### Calculated net spin moment per atom, density of states near the Fermi level and degree of spin polarisation near the Fermi level of crystals that contain sulfur

The net spin moment per atom, density of states near the Fermi level and degree of spin polarisation near the Fermi level in this table were calculated for 9 crystals that contain sulfur with LDA (VWN). The calculations were run in FLEUR. All structures used here had first been relaxed with PBE+D3(BJ).

| crystal | net moment per atom (μB) | DOS within 0.2 eV of the Fermi level (states/eV per atom) | degree of spin polarisation (%) |
|---|---|---|---|
| V2Se3S (P3m1) | 0.181 | 0.8 | 14.75 |
| HfVSe2S2 (P-3m1) | 0.180 | 0.4 | 57.88 |
| VSnSe2S2 (P3m1) | 0.171 | 0.4 | 69.58 |
| HfVS4 (P2/m) | 0.153 | 0.6 | 58.74 |
| NbVTeS3 (P3m1) | 0.106 | 0.7 | 0.24 |
| VWSe3S (P3m1) | 0.104 | 0.4 | 10.22 |
| VWSe2S2 (P-6m2) | 0.095 | 0.4 | 3.50 |
| VSeS (P-6m2) | 0.052 | 1.0 | 4.25 |
| TiVS4 (P-3m1) | 0.042 | 0.6 | 3.45 |

As a rule, though with some exceptions, the crystals with the higher degrees of spin polarisation near the Fermi level also have the larger net spin moments per atom. Not every pair follows the pattern. For VSeS and NbVTeS3, the degrees of spin polarisation near the Fermi level are 4.25 % and 0.24 %, so VSeS has the higher degree of spin polarisation near the Fermi level, yet the net spin moments per atom are 0.052 μB and 0.106 μB, and the net spin moment per atom of VSeS is the smaller one. A further case of this kind is VSnSe2S2 compared with V2Se3S. Although VSnSe2S2 has the higher degree of spin polarisation near the Fermi level of the two, at 69.58 % against 14.75 %, its net spin moment per atom is smaller, at 0.171 μB against 0.181 μB. Among these crystals, V2Se3S has the largest net spin moment per atom, at 0.181 μB, and TiVS4 the smallest, at 0.042 μB.